Crystals of space group P6_3/mmc that contain phosphorus: lattice parameter a and elastic constant C11

The table lists lattice parameter a and elastic constant C11 for 6 crystals of space group P6_3/mmc that contain phosphorus, all computed with PBE in VASP.

<table>
<tr><th>crystal</th><th>a (Å)</th><th>C11 (GPa)</th></tr>
<tr><td>K3P</td><td>5.74</td><td>23.18</td></tr>
<tr><td>SrGa2P2</td><td>3.94</td><td>119.54</td></tr>
<tr><td>Na3P</td><td>4.96</td><td>49.18</td></tr>
<tr><td>Li3P</td><td>4.23</td><td>99.99</td></tr>
<tr><td>CaGa2P2</td><td>3.87</td><td>131.69</td></tr>
<tr><td>MgGa2P2</td><td>3.77</td><td>133.92</td></tr>
</table>

Sorted by the elastic constant C11, the crystals come out in exactly the reverse order of sorting by the lattice parameter a, with no exceptions.